Calculated values: band gap and density of crystals that contain indium

Calculations with r2SCAN, performed in the unnamed code, provide the band gap and density of the 10 crystals that contain indium shown below.

```
crystal     structure  band gap (eV)  density (g/cm³)
Al2GaInP4        Pmm2           1.85            3.475
Sc3InN4          Pmm2           1.77            4.626
In5BP6             Cm           0.91            4.675
Sc4Al3InN8       P2/m           1.25            4.824
InAgAsCl         P3m1           0.74            4.922
GaIn2B3Sb6       P3m1           0.00            5.887
Ti3InN          Pm-3m           0.00            6.186
In2AuBiSe2      I-4m2           0.00            7.067
In2Cu2SnSb      P-4m2           0.00            7.580
In4Ag3Sb           Pm           0.00            7.860
```

At 7.860 g/cm³, In4Ag3Sb has the highest density in the table, and Al2GaInP4, at 3.475 g/cm³, has the lowest. Across the table, the density is usually lower where the band gap is larger.

Against this tendency, the density of Sc4Al3InN8 is higher than that of In5BP6, 4.824 g/cm³ as opposed to 4.675 g/cm³, even though Sc4Al3InN8 has the larger band gap of the two (1.25 eV as opposed to 0.91 eV). For the 3 crystals that contain antimony, the mean density comes to 7.109 g/cm³, whereas the other crystals average 5.111 g/cm³.